Densities of states near the Fermi level of crystals of two elements

Calculations with LDA in FLEUR MaX-R8.1 provide the densities of states near the Fermi level of 11 crystals of two elements, which are given in the table below. All structures were first relaxed with PBE, and the calculations were then performed on them. The column with the mean atomic mass requires no calculation, since it is determined by the formula alone.

| crystal | structure | DOS within 0.2 eV of the Fermi level (states/eV per atom) | mean atomic mass (u) |
|---|---|---|---|
| V3Au | Pm-3n | 1.823 | 87.4 |
| CoAg | Cmmm | 1.339 | 83.4 |
| RuMo | P3m1 | 0.902 | 98.5 |
| Au5Pd3 | I4/mmm | 0.457 | 163.0 |
| GeSn | Cm | 0.437 | 95.7 |
| InCu | R-3m | 0.404 | 89.2 |
| ZrN | rock salt | 0.336 | 52.6 |
| AlAg | R-3m | 0.299 | 67.4 |
| LaBi | rock salt | 0.141 | 173.9 |
| NbN | WC type | 0.121 | 53.5 |
| Si2Pb | P3m1 | 0.110 | 87.8 |

Sorting the crystals by mean atomic mass gives no recognizable order in the density of states near the Fermi level. The density of states near the Fermi level is highest for V3Au, at 1.823 states/eV per atom, and lowest for Si2Pb, at 0.110 states/eV per atom.